Crystals that contain scandium and their calculated effective electron mass and minimum direct gap

This table holds calculated values of the effective electron mass and minimum direct gap for 20 crystals that contain scandium, obtained with PBE in SIESTA 5.4.2. Before these calculations, the crystal structures are relaxed with r2SCAN.

```
crystal	structure	electron mass (mₑ)	minimum direct gap (eV)
Na2ScPCO7	P2_1/m	4.2	4.407
ScAlO3	R3c	3.3	4.771
ScTaO4	Cmc2_1	2.1	3.600
Sc2TiPbO6	R32	1.8	1.913
La4LuSc3O12	P-1	1.4	3.812
SrSc2TiO6	R32	1.1	2.353
BaSc2TiO6	R32	1.1	2.267
ScNbO4	Cmmm	0.8	2.159
La2ScAl3O9	P-3m1	0.8	2.276
ScGa2BN4	P3m1	0.8	2.608
NaScHf2O6	Amm2	0.7	3.591
Sc3AlIn3N7	Cm	0.5	1.360
Sc2GeTe2Se2	I-4m2	0.5	0.507
Sc3InN4	P2_1/m	0.4	0.889
Sc4InN5	C2/m	0.4	1.336
ScInO3	R-3c	0.4	2.054
ScPb2SbO6	P4/mmm	0.3	2.244
Mg2ScNbO6	P4/mmm	0.3	1.742
YScIn2N4	P4mm	0.3	0.630
ScIn2BN4	P3m1	0.2	0.778
```

- On the whole, the minimum direct gap rises with the effective electron mass, with some exceptions.
- Sc2TiPbO6 and NaScHf2O6 go against this tendency: Sc2TiPbO6 has the larger effective electron mass (1.8 mₑ against 0.7 mₑ), yet its minimum direct gap is smaller (1.913 eV against 3.591 eV).
- The effective electron mass is largest for Na2ScPCO7, at 4.2 mₑ, and smallest for ScIn2BN4, at 0.2 mₑ.
- For the crystals that contain indium, 6 in number, the mean effective electron mass is 0.4 mₑ, while the remaining crystals average 1.4 mₑ.